A table of shear modulus, elastic constant C12, elastic constant C11 and density for crystals that contain hafnium

Here we look at 11 crystals that contain hafnium. For each one, the table gives the shear modulus, elastic constant C12, elastic constant C11 and density as calculated with PBEsol using SIESTA 5.4.2.

| crystal | structure | shear modulus (GPa) | C12 (GPa) | C11 (GPa) | density (g/cm³) |
|---|---|---|---|---|---|
| HfNbO4 | I-4m2 | 23.75 | 222 | 274 | 6.89 |
| HfO2 | rutile | 101.90 | 203 | 277 | 9.40 |
| HfNbN2 | P-6m2 | 177.21 | 188 | 561 | 11.38 |
| HfNi2 | cubic Laves | 102.77 | 159 | 331 | 12.44 |
| Hf2SiN4 | spinel | 147.72 | 153 | 440 | 9.13 |
| HfV2 | cubic Laves | 5.55 | 149 | 159 | 9.82 |
| ZrHfPb2O6 | P4/mmm | 89.40 | 145 | 288 | 9.16 |
| HfSO | P2_13 | 62.69 | 117 | 236 | 8.42 |
| HfSiC2 | P3m1 | 63.90 | 102 | 289 | 7.34 |
| HfSiO4 | F-43m | 21.61 | 102 | 130 | 3.25 |
| HfZn3Ga3 | R-3m | 50.20 | 53 | 185 | 7.96 |

Next, compare shear modulus and elastic constant C11. In this table, a higher shear modulus usually goes along with a higher elastic constant C11. Not every pair follows it. Compare HfO2 and HfSiC2: the shear modulus of HfO2 is 101.90 GPa, that of HfSiC2 is 63.90 GPa, but for the elastic constant C11 we find 277 GPa for HfO2 and 289 GPa for HfSiC2, so the elastic constant C11 of HfO2 is lower. Among these crystals, HfNbN2 has the highest shear modulus (177.21 GPa). The lowest value, 5.55 GPa, is found for HfV2.